**Formation energy and volume per atom of crystals that contain antimony**

Below are the formation energy and volume per atom of 14 crystals that contain antimony. None of these numbers are measured. They come from PET-MAD-S 1.6+D3(BJ) calculations done in UPET.

```
crystal             formation energy (eV/atom)  volume per atom (Å³)
Al6SbAsP4 (Cm)                          −0.578                21.923
Ga2SbAs (P-4m2)                         −0.302                25.348
Al2Ga8Sb6As3P (P1)                      −0.303                25.656
In6SbAs5 (P3m1)                         −0.329                28.985
BiSb3Te2Se4 (Cm)                        −0.246                29.279
BiSbTeSe2 (P2/m)                        −0.286                29.700
InSbTe2Se (R3m)                         −0.348                29.742
Al2Ga2InSb5 (Cm)                        −0.208                29.782
Bi3SbTe3S3 (Cm)                         −0.300                30.147
AlGaInSb3 (Imm2)                        −0.201                30.562
Al2InSb3 (P3m1)                         −0.205                30.747
AlGaIn3Sb5 (Cm)                         −0.202                32.004
BiSb3Te5Se (R3m)                        −0.199                32.242
Bi4Sb2Te9 (C2/m)                        −0.246                34.354
```

The volume per atom and the formation energy broadly move together here. A larger volume per atom usually means a higher formation energy, though not in every case. The trend does not hold everywhere. Bi4Sb2Te9 has a larger volume per atom than AlGaInSb3 (34.354 Å³ vs. 30.562 Å³), and still its formation energy (−0.246 eV/atom) is lower than that of AlGaInSb3 (−0.201 eV/atom).